Results for single layers that contain oxygen: energy above the bulk, minimum direct gap and ionisation energy

Calculations with PBE+D3(BJ) in GPAW gave the energy above the bulk, minimum direct gap and ionisation energy of the 15 single layers that contain oxygen shown below.

```
crystal     energy above the bulk (J/m²)  minimum direct gap (eV)  ionisation energy (eV)
NbI2O                               0.29                    0.847                     5.2
Sb2Te2O                             0.55                    0.904                     4.5
NiO2                                0.32                    1.512                     8.1
Ge2CO2                              0.37                    1.671                     7.5
V2MoSiO10                           0.49                    1.922                     8.3
PtO2                                0.46                    2.137                     7.0
Bi2BrClO2                           0.35                    2.634                     7.3
Bi4BrCl3O4                          0.38                    2.684                     7.4
Si2CO2                              0.36                    2.727                     7.2
Mg2H2O3                             0.55                    2.740                     3.8
SbBrO                               0.31                    2.763                     6.7
CaCdH4O4                            0.49                    2.899                     4.6
CdBiClO2                            0.80                    3.192                     6.9
ZrP2H2O6                            0.29                    4.337                     6.5
ZrHfO4                              0.34                    4.633                     7.8
```

Sorting by energy above the bulk gives no consistent order in ionisation energy.